**Band gaps of crystals that contain lithium**

This table gives calculated band gaps for 16 crystals that contain lithium. The method is r2SCAN, and the calculations were done in GPAW. Relaxation of the structures was done earlier, using PBEsol. The mean atomic mass is given for reference. It is derived from the formula, not computed.

| crystal | structure | mean atomic mass (u) | band gap (eV) |
|---|---|---|---|
| Li2CuP | Heusler | 27.10 | 0.000 |
| SrLiHfBiO6 | F-43m | 57.80 | 2.339 |
| Li2GaIr | F-43m | 68.96 | 0.000 |
| Li2HSeCl | Imma | 25.86 | 3.568 |
| NaLi3H8N4 | I-4 | 6.74 | 3.216 |
| LiPb | CsCl type | 107.07 | 0.000 |
| Li2PCN | I4mm | 14.17 | 2.382 |
| Li2HF | C2/m | 8.47 | 5.729 |
| Na2LiAlH6 | Fm-3m | 8.60 | 3.330 |
| Li2CuSb | F-43m | 49.80 | 0.767 |
| Li2NbOsS6 | R-3 | 48.94 | 0.000 |
| Li3AlGaInO6 | Cm | 27.36 | 4.046 |
| Li3Sb | Fm-3m | 35.65 | 1.112 |
| Li2AuSb | F-43m | 83.15 | 0.000 |
| LiAg2Sn | Heusler | 85.35 | 0.000 |
| LiRh2Sn | Heusler | 82.87 | 0.000 |

With 27.10 u and 27.36 u, Li2CuP and Li3AlGaInO6 have almost equal mean atomic masses. Their band gaps, 0.000 eV and 4.046 eV, are clearly apart. In most pairs of crystals, the one with the higher mean atomic mass has the smaller band gap. Compare SrLiHfBiO6 with Li2CuP. With 57.80 u against 27.10 u, SrLiHfBiO6 has the higher mean atomic mass. Its band gap, however, is larger, at 2.339 eV against 0.000 eV. Li3AlGaInO6 and NaLi3H8N4 also go against the tendency. Li3AlGaInO6 has the higher mean atomic mass (27.36 u against 6.74 u), yet its band gap is larger than that of NaLi3H8N4: 4.046 eV against 3.216 eV. Such calculations leave open whether every one of these crystals can be made. Some of them exist only on paper.